## Crystals of space group Pm compared by shear modulus, Debye temperature, minimum optical phonon frequency and bulk modulus

The table lists the shear modulus, Debye temperature, minimum optical phonon frequency and bulk modulus of 8 crystals of space group Pm, calculated with MACE-MPA-0 in MACE.

| crystal | shear modulus (GPa) | elastic Debye temperature (K) | min. optical phonon at Γ (cm⁻¹) | bulk modulus (GPa) |
|---|---|---|---|---|
| Pd4Si3Ge | 55.12 | 353.9 | 79 | 133.97 |
| NiPd3Ge4 | 41.12 | 288.3 | 78 | 114.76 |
| CdSnH2O4 | 51.03 | 447.0 | 99 | 96.11 |
| TaPt7Si8 | 66.17 | 316.4 | 35 | 189.78 |
| Pt5RuSiGe2 | 35.48 | 208.3 | 32 | 172.88 |
| Nb3Pt4WSi4 | 82.83 | 349.9 | 70 | 267.70 |
| Zr2HfNiSi4 | 54.22 | 371.8 | 90 | 128.68 |
| Co2Cu3Ag | 49.49 | 334.4 | 71 | 134.72 |

Crystals with a higher Debye temperature mostly have a higher minimum optical phonon frequency as well. Compare Nb3Pt4WSi4 with NiPd3Ge4: the Debye temperature is 349.9 K and 288.3 K respectively, so Nb3Pt4WSi4 has the higher Debye temperature, yet its minimum optical phonon frequency is lower (70 cm⁻¹ against 78 cm⁻¹). The mean Debye temperature is 283.5 K over the 3 crystals that contain germanium and 363.9 K over the remainder. CdSnH2O4 has the highest Debye temperature in the table (447.0 K) and Pt5RuSiGe2 the lowest (208.3 K).